This table records the band gap, ionisation energy, surface energy and electron affinity obtained for 8 films that contain oxygen. All values were calculated with RPBE in SIESTA 5.4.2.

```
crystal       crystal structure    film  band gap (eV)  ionisation energy (eV)  surface energy (J/m²)  electron affinity (eV)
ZrSiO4(110)            I4_1/amd   7.0 Å          3.953                    7.49                    1.0                   3.538
In2O3(10-11)               R-3c   4.6 Å          1.022                    5.69                    0.9                   4.664
SiO2(100)                rutile   4.2 Å          4.464                    8.77                    0.9                   4.310
GeO2(0001)               P3_221   7.7 Å          2.313                    7.96                    0.7                   5.643
ZnP2O6(001)                C2/c   4.7 Å          2.958                    8.05                    0.7                   5.087
SiGeO4(110)              I4_1md   6.5 Å          2.466                    8.23                    0.6                   5.761
Ta2O5(010)                 Cmmm  19.7 Å          0.933                    5.32                    0.5                   4.392
TiO2(100)              P4_2/mnm   9.2 Å          2.414                    7.29                    0.4                   4.879
```

- A larger band gap generally went together with a higher ionisation energy.
- ZrSiO4(110) and SiGeO4(110) did not follow this tendency. ZrSiO4(110) had the larger band gap of the two (3.953 eV against 2.466 eV), but its ionisation energy of 7.49 eV was lower than the 8.23 eV of SiGeO4(110).
- Averaged over the 3 crystals that contain silicon, the band gap was 3.628 eV. For the remaining crystals the mean was 1.928 eV.
- Of all entries, the band gap of SiO2(100) was largest (4.464 eV), and that of Ta2O5(010) was smallest (0.933 eV).